Table of onset of strong absorption and effective electron mass for crystals of four elements

Below are calculated values of onset of strong absorption and effective electron mass for 12 crystals of four elements. The calculations used r2SCAN in VASP 6.6.1.

```
crystal     structure  onset of absorption above 10 per μm (eV)  electron mass (mₑ)
MgAg2SnSe4        I-4                                      1.82                0.12
AlGaAg2Se4        I-4                                      2.59                0.13
MgGe2SeS2      I4/mmm                                      1.12                0.16
Mg4ZnHgAs4       P3m1                                      1.73                0.21
MgPb2SeS2      I4/mmm                                      2.37                0.28
CaAg2SiS4        I222                                      2.90                0.29
CaAu2SiS4        I222                                      3.19                0.29
LaLuAl2O6       P-3m1                                      5.13                0.40
Ba2TaBiO6        C2/m                                      3.63                0.50
LaYAl2O6       P4/mmm                                      5.19                0.51
Mg4ZnHgO6       P-3m1                                      2.47                0.53
TaNbIn2O8          P2                                      4.38                1.25
```

A higher onset of strong absorption usually goes with a larger effective electron mass here. This is a tendency, not a strict rule. CaAu2SiS4 has a higher onset of strong absorption than Mg4ZnHgO6, at 3.19 eV against 2.47 eV. Yet its effective electron mass is smaller, at 0.29 mₑ against 0.53 mₑ. Averaged over the 5 crystals that contain magnesium, the onset of strong absorption is 1.90 eV. Averaged over all others, it is 3.86 eV. The onset of strong absorption ranges from 1.12 eV for MgGe2SeS2 to 5.19 eV for LaYAl2O6.